## Maximum zone-centre phonon frequency without LO shift, density and bulk modulus of crystals of space group P4mm

The maximum zone-centre phonon frequency without LO shift, density and bulk modulus of 9 crystals of space group P4mm are collected here. Each value is the result of a calculation with EAM in LAMMPS 22 Jul 2025.

```
crystal    max. phonon at Γ, no LO shift (cm⁻¹)  density (g/cm³)  bulk modulus (GPa)
Co3Ni4Cu                                 315.14            8.883                 170
Co2Ni3Cu3                                309.79            8.886                 149
FeCoNiPt                                 295.65           12.915                 174
CoNi2Pt                                  295.05           13.128                 184
Fe2Ni3Pt3                                285.09           14.847                 187
CoCu2Pt                                  275.37           13.036                 150
TiTaMo2                                  257.52           10.570                 199
Co3Au5                                   244.24           16.354                 176
Fe2Pd3Pt3                                224.42           15.194                 231
```

Among these crystals, Fe2Pd3Pt3 has the highest bulk modulus (231 GPa) and Co2Ni3Cu3 the lowest bulk modulus (149 GPa). The bulk modulus mostly runs against the maximum zone-centre phonon frequency without LO shift. A higher maximum zone-centre phonon frequency without LO shift usually comes with a lower bulk modulus. FeCoNiPt and CoCu2Pt go against this. Although FeCoNiPt has the higher maximum zone-centre phonon frequency without LO shift of the two (295.65 cm⁻¹ and 275.37 cm⁻¹), its bulk modulus of 174 GPa is higher than the 150 GPa of CoCu2Pt. Likewise, Fe2Ni3Pt3 has a higher maximum zone-centre phonon frequency without LO shift than Co3Au5 (285.09 cm⁻¹ against 244.24 cm⁻¹), while its bulk modulus is higher (187 GPa against 176 GPa).